A table of maximum atomic spin moments for crystals that contain vanadium

Below you will find 12 crystals that contain vanadium, together with their maximum atomic spin moments. These numbers were calculated using the unnamed code and HSEsol. A separate method, PBE+D3(BJ), was used to relax the crystal structures before these calculations were run. Unlike the other columns, the mean atomic mass is simply worked out from the formula of each crystal.

```
crystal,mean atomic mass (u),max. spin moment of an atom (μB)
VReMo2S8 (P-6m2),57.13,0.904
VWMo2S8 (P-6m2),56.93,0.966
VMoS4 (P-6m2),45.86,0.970
ZrVS4 (P2/m),45.07,1.003
VSnS4 (P2/m),49.65,1.130
VReTe2S2 (P-6m2),92.75,1.190
Nb3VSe8 (P3m1),80.12,1.237
Ta3VSe8 (P3m1),102.13,1.243
VBiP2Br2 (Pm),80.28,1.271
VSe2 (CdI2 type),69.63,1.333
VSnSe4 (P2/m),80.92,1.583
VSnTe4 (P2/m),113.34,1.836
```

In most cases, a crystal whose maximum atomic spin moment is larger also has a higher mean atomic mass. Compare VSe2 with VReTe2S2. Although VSe2 has the larger maximum atomic spin moment of the two (1.333 μB and 1.190 μB), its mean atomic mass of 69.63 u is lower than the 92.75 u of VReTe2S2. The same thing happens with ZrVS4 and VReMo2S8. Although ZrVS4 has a larger maximum atomic spin moment than VReMo2S8 (1.003 μB versus 0.904 μB), its mean atomic mass is lower (45.07 u versus 57.13 u). Of the crystals in the table, VSnTe4 has the largest maximum atomic spin moment, at 1.836 μB, and VReMo2S8 has the smallest, at 0.904 μB. The series VSnS4 1.130 μB, VSnSe4 1.583 μB, VSnTe4 1.836 μB changes just one element, going down a group of the periodic table. At each step, the maximum atomic spin moment increases. If we pick out the 3 crystals that contain tin, their average maximum atomic spin moment is 1.516 μB. For the others, it is 1.124 μB.